Calculation results for crystals of space group Pm that contain sulfur, mean nearest-neighbour distance and formation energy

Calculations with PET-MAD-S 1.6+D3(BJ) in UPET gave the mean nearest-neighbour distance and formation energy of 18 crystals of space group Pm that contain sulfur. These values are collected in the table. Mean atomic mass depends only on the formula. It is not a result of the calculations.

```
crystal	mean nearest-neighbour distance (Å)	mean atomic mass (u)	formation energy (eV/atom)
Ba7SrZn4S12	2.60	70.6	-2.078
Mg3ZnSeS3	2.40	39.2	-1.498
Mg4TeSeS2	2.50	46.0	-1.458
MgZn2CdS4	2.36	49.5	-1.163
Mo4Se3S5	2.43	65.1	-0.944
WMoSe3S	2.46	91.5	-0.776
Cd4Se3S	2.59	89.8	-0.767
Cd4TeSeS2	2.58	90.0	-0.718
In2SeS	2.57	85.2	-0.712
In4TeS3	2.57	85.4	-0.648
Ga8Te3Se3S2	2.45	77.6	-0.603
Sn4SeS7	2.58	64.9	-0.579
Sb4SeS3I4	2.72	97.5	-0.525
PtSnSe2S2	2.47	89.3	-0.496
Sn2Se3S	2.65	84.4	-0.470
Bi3SbTe3S3	2.88	122.8	-0.357
Bi2Sb2TeSe3S2	2.79	109.0	-0.344
Bi2Sb2Te3S3	2.80	114.0	-0.278
```

Where the formation energy is higher, the mean atomic mass is mostly higher too. Check Sn4SeS7 and WMoSe3S for yourself. Sn4SeS7 has the higher formation energy (-0.579 eV/atom, against -0.776 eV/atom for WMoSe3S), yet its mean atomic mass (64.9 u) is lower than that of WMoSe3S (91.5 u). Split the table in two. The 3 crystals that contain zinc average -1.580 eV/atom in formation energy. The others average -0.645 eV/atom.